## Outward shift of the neighbours, maximum shift of a host atom and defect formation energy of point defects in crystals that contain tellurium

The following table covers 8 point defects in crystals that contain tellurium. Their outward shift of the neighbours, maximum shift of a host atom and defect formation energy are not measured values but results of r2SCAN calculations that I carried out with VASP.

\begin{tabular}{lrrrrr}
\hline
crystal & crystal structure & defect & mean outward shift of neighbours (Å) & max. shift of a host atom (Å) & defect formation energy (eV) \\
\hline
HgPbTeS & R3m & S vacancy, cell of 31 atoms & -0.250 & 1.1 & 1.002 \\
Zn4Te3Se & Amm2 & Te vacancy (site 2 of 2), cell of 31 atoms & -0.203 & 1.3 & 3.322 \\
GeSb2Te4 & R-3m & Ge-on-Sb antisite, cell of 28 atoms & -0.110 & 0.2 & -0.002 \\
RhTe2 & Pa-3 & Rh vacancy, cell of 23 atoms & 0.005 & 0.1 & -0.371 \\
Sr3Te2Se & P-6m2 & Sr vacancy (next to 6 Te), cell of 23 atoms & 0.016 & 0.0 & 6.101 \\
Nb3Te4 & P6\_3/m & Te vacancy (6-fold site), cell of 27 atoms & 0.026 & 0.1 & 1.932 \\
AgAuTe4 & P2/c & Ag-on-Au antisite, cell of 24 atoms & 0.039 & 0.0 & 0.385 \\
GaIn2Te3 & P-3m1 & In vacancy, cell of 23 atoms & 0.065 & 0.2 & 0.324 \\
\hline
\end{tabular}

The Sr vacancy in Sr3Te2Se has the highest defect formation energy in the table, at 6.101 eV, while the Rh vacancy in RhTe2 has the lowest, at -0.371 eV. No clear trend links the defect formation energies in the table to the outward shifts of the neighbours.

The defects are neutral, and their energies refer to atoms exchanged with the pure elements.